### Electron affinity and minimum direct gap in a set of films with (11-20) faces

VASP was used with HSE06+D3(BJ) for all entries. The table holds electron affinity and minimum direct gap. It covers 11 films with (11-20) faces. Before these calculations, the structures were relaxed. The method for that step was PBE.

```
crystal            crystal structure    film  electron affinity (eV)  minimum direct gap (eV)
ZnGeN2(11-20)                    R3m   9.7 Å                    4.87                    1.219
AlInS3(11-20)                    R3c  12.7 Å                    4.58                    2.451
AlGaBiSb(11-20)                  R3m   6.7 Å                    4.49                    0.625
Ga2SiTe(11-20)                  P3m1   8.3 Å                    3.78                    1.515
GaInSb2(11-20)                  P3m1   9.1 Å                    3.65                    1.540
ZnCdTe2(11-20)                   R3m   9.0 Å                    3.51                    2.292
Sr2AgAuBi2(11-20)              P-6m2   9.8 Å                    3.40                    0.657
CuCl(11-20)                 wurtzite   7.6 Å                    3.18                    3.119
MgZnO2(11-20)                   P3m1   8.2 Å                    3.18                    3.702
LiCl(11-20)                 wurtzite   7.9 Å                    1.46                    7.149
RbKH2(11-20)                    R-3m   6.2 Å                    0.87                    3.063
```

The top value of the electron affinity belongs to ZnGeN2(11-20): 4.87 eV. The bottom value belongs to RbKH2(11-20): 0.87 eV. There is an inverse trend here. Where the electron affinity is larger, the minimum direct gap is mostly smaller. AlInS3(11-20) and Sr2AgAuBi2(11-20) break this trend. AlInS3(11-20) has the larger electron affinity of the two, 4.58 eV against 3.40 eV. Yet its minimum direct gap is larger: 2.451 eV against 0.657 eV.